For 8 films with (110) faces that contain phosphorus, the work function and surface energy below were calculated with PBEsol in VASP.

| crystal | crystal structure | film | work function (eV) | surface energy (J/m²) |
|---|---|---|---|---|
| SnP(110) | I4mm | 13.5 Å | 4.30 | 0.59 |
| YPbPS(110) | P4/mmm | 11.5 Å | 3.40 | 0.53 |
| WP2(110) | C2/m | 8.7 Å | 4.94 | 1.59 |
| AgAsPI(110) | Pmm2 | 8.2 Å | 5.18 | 0.09 |
| RuP2(110) | Pnnm | 7.7 Å | 4.86 | 2.00 |
| InP(110) | rock salt | 9.7 Å | 4.67 | 0.76 |
| TaNbP2(110) | Pmm2 | 10.5 Å | 3.99 | 2.59 |
| LuNiP(110) | half-Heusler | 6.1 Å | 3.72 | 1.71 |

Sorting by surface energy does not sort the crystals by work function in any clear way. The largest work function belongs to AgAsPI(110), at 5.18 eV, and the smallest work function to YPbPS(110), at 3.40 eV.